The table below gives calculated values of the Debye temperature and longitudinal speed of sound for 9 crystals of four elements. All calculations used r2SCAN as implemented in the unnamed plane-wave code.

```
crystal             elastic Debye temperature (K)  longitudinal speed of sound (km/s)
AlIn3As3N (P3m1)                            278.9                               4.567
ZnAlSbSe (R3m)                              285.0                               4.563
ZnSnAsP (Cc)                                321.8                               4.890
TaNbRuW (F-43m)                             378.7                               5.376
CaHf2PbO6 (P4/mmm)                          455.3                               5.962
GaPb2SbO6 (P4/mmm)                          457.1                               5.656
Ti2Co3PtIr2 (C2/m)                          480.4                               5.939
WMoSiGe3 (Amm2)                             546.0                               6.447
NbW2CN2 (P-6m2)                             655.6                               7.338
```

Across the table, Debye temperature and longitudinal speed of sound broadly rise together. Exceptions do occur. ZnAlSbSe has a higher Debye temperature than AlIn3As3N (285.0 K against 278.9 K), yet its longitudinal speed of sound is lower (4.563 km/s against 4.567 km/s).

Of the crystals in the table, 3 contain tungsten. Their mean Debye temperature is 526.8 K, whereas that of the others is 379.8 K. At 655.6 K, the Debye temperature of NbW2CN2 is the highest in the table. That of AlIn3As3N, 278.9 K, is the lowest.